For 12 crystals that contain hydrogen, we calculated the mean nearest-neighbour distances with MACE-MPA-0, using MACE. The results are given below. The mean atomic mass is not a calculated result but follows directly from the chemical formula.

```
crystal,structure,mean atomic mass (u),mean nearest-neighbour distance (Å)
LuH3O3,P6_3,32,1.1693
NaHF2,R-3m,15,1.4547
AlH3S3,P2_12_12_1,18,1.5394
AgP2HO6,R32,27,1.7727
LiTa2HO6,R3,47,1.7820
Ca2FeH6,Fm-3m,16,1.7911
YTi2CoH6,Amm2,25,1.8257
ZrTiFe2H2,Amm2,42,1.8816
Sr3ReH7,P6_3/mmc,41,2.0526
YbH2,Pnma,58,2.2620
CdPbH4,P4/mmm,54,2.2839
CsH,rock salt,67,3.1733
```

Values of the mean nearest-neighbour distance lie between 1.1693 Å, for LuH3O3, and 3.1733 Å, for CsH. Crystals with a larger mean nearest-neighbour distance tend to have a higher mean atomic mass as well. The trend does not hold for Ca2FeH6 and LuH3O3. Although the mean nearest-neighbour distance of Ca2FeH6 is larger (1.7911 Å compared with 1.1693 Å), its mean atomic mass is lower, at 16 u against 32 u.